# Crystals that contain oxygen compared by volume per atom and minimum direct gap

Below are the volume per atom and minimum direct gap of 8 crystals that contain oxygen. They come from optB88-vdW calculations in CP2K.

| crystal | structure | volume per atom (Å³) | minimum direct gap (eV) |
|---|---|---|---|
| ZrTiO4 | P2_12_12 | 11.58 | 2.68 |
| HfO2 | fluorite | 10.74 | 4.03 |
| MoO3 | Ama2 | 15.37 | 2.98 |
| SrHfO3 | cubic perovskite | 13.90 | 4.28 |
| CrO3 | Ama2 | 14.33 | 1.98 |
| Y2O3 | R3m | 15.26 | 3.09 |
| SrZrO3 | I4/mcm | 14.22 | 3.71 |
| GeO2 | I4_1/amd | 10.96 | 2.32 |

The minimum direct gap is largest for SrHfO3, at 4.28 eV, and smallest for CrO3, at 1.98 eV. Minimum direct gap and volume per atom vary without a clear pattern across the table.